## Mean nearest-neighbour distances of crystals that contain cobalt

Mean nearest-neighbour distances were calculated for 11 crystals that contain cobalt with MACE-MPA-0 in MACE and are collected below. Mean atomic mass is not a calculated result. It follows from the formula.

```
crystal            mean nearest-neighbour distance (Å)  mean atomic mass (u)
Co3Ni2Rh (Amm2)                                   2.52                  66.2
CoNiPd2 (P4/mmm)                                  2.64                  82.6
Fe2CoNi2 (Cm)                                     2.49                  57.6
AlCo2Mo (Heusler)                                 2.53                  60.2
CoF2 (rutile)                                     2.08                  32.3
FeCo (Fd-3m)                                      2.54                  57.4
CoNiRuGe6 (C2/m)                                  2.48                  72.7
Li2Co3SbO8 (R-3m)                                 1.96                  31.5
Co3Cu2 (C2/m)                                     2.49                  60.8
Al8Co (I4/mmm)                                    2.67                  30.5
CoS (NiAs type)                                   2.31                  45.5
```

Checked mean nearest-neighbour distance against mean atomic mass: no clear connection in these data. Of all entries, Al8Co has the largest mean nearest-neighbour distance and Li2Co3SbO8 the smallest (2.67 Å and 1.96 Å).